**Calculated minimum direct gap, ionisation energy, electron affinity and surface energy of films with (11-20) faces**

The table lists 7 films with (11-20) faces together with their minimum direct gap, ionisation energy, electron affinity and surface energy. All values were calculated with PBEsol in Quantum ESPRESSO.

```
crystal         crystal structure    film  minimum direct gap (eV)  ionisation energy (eV)  electron affinity (eV)  surface energy (J/m²)
Al2GaN3(11-20)              P-3m1   8.7 Å                      0.6                     4.7                     4.1                    2.8
InSb(11-20)              wurtzite   4.6 Å                      1.3                     5.0                     3.7                    0.4
GaAgO2(11-20)                P3m1   9.4 Å                      0.4                     6.0                     5.7                    0.2
In3As2N(11-20)               P3m1   8.1 Å                      0.6                     5.1                     4.5                    0.3
HgTe(11-20)              wurtzite  11.5 Å                      0.6                     5.0                     4.4                    0.1
BN(11-20)                wurtzite   6.4 Å                      4.0                     6.5                     3.0                    2.6
ZnSiCS(11-20)                 R3m   6.6 Å                      1.4                     5.0                     3.9                    1.0
```

Compare any two crystals in the table. In most cases, the one with the larger minimum direct gap has the smaller electron affinity. ZnSiCS(11-20) and InSb(11-20) run against this tendency. Although ZnSiCS(11-20) has the larger minimum direct gap (1.4 eV, compared with 1.3 eV for InSb(11-20)), its electron affinity of 3.9 eV is larger than the 3.7 eV of InSb(11-20). For BN(11-20) the minimum direct gap is 4.0 eV, the largest value in the table. For GaAgO2(11-20) it is 0.4 eV, the smallest value.